The table lists the mean nearest-neighbour distance and minimum direct gap of 15 crystals of space group I4/mcm, calculated with PBE in GPAW 26.7.0.

| crystal | mean nearest-neighbour distance (Å) | minimum direct gap (eV) |
|---|---|---|
| NaGaSe2 | 2.6575 | 1.703 |
| SrTiO3 | 2.1144 | 1.922 |
| MgZrO3 | 2.1184 | 2.047 |
| KInTe2 | 3.0674 | 1.204 |
| CsPbF3 | 2.6025 | 3.043 |
| CsPbI3 | 3.3836 | 1.550 |
| CdPbTe2 | 3.0400 | 0.408 |
| PbTiO3 | 2.1303 | 1.589 |
| NaHF2 | 1.4857 | 6.816 |
| LiInTe2 | 2.9961 | 0.603 |
| AlTlF4 | 2.0176 | 4.195 |
| BaPdF4 | 2.1258 | 1.292 |
| BaZrO3 | 2.2840 | 3.135 |
| CsSn2Br5 | 2.9421 | 2.610 |
| LiHF2 | 1.4301 | 7.815 |

Of the crystals in the table, LiHF2 has the largest minimum direct gap (7.815 eV) and CdPbTe2 the smallest minimum direct gap (0.408 eV). Crystals with a larger mean nearest-neighbour distance tend to have a smaller minimum direct gap, although not without exception. CsSn2Br5 and BaPdF4 do not follow this trend. CsSn2Br5 has the larger mean nearest-neighbour distance (2.9421 Å against 2.1258 Å), but its minimum direct gap is larger (2.610 eV against 1.292 eV).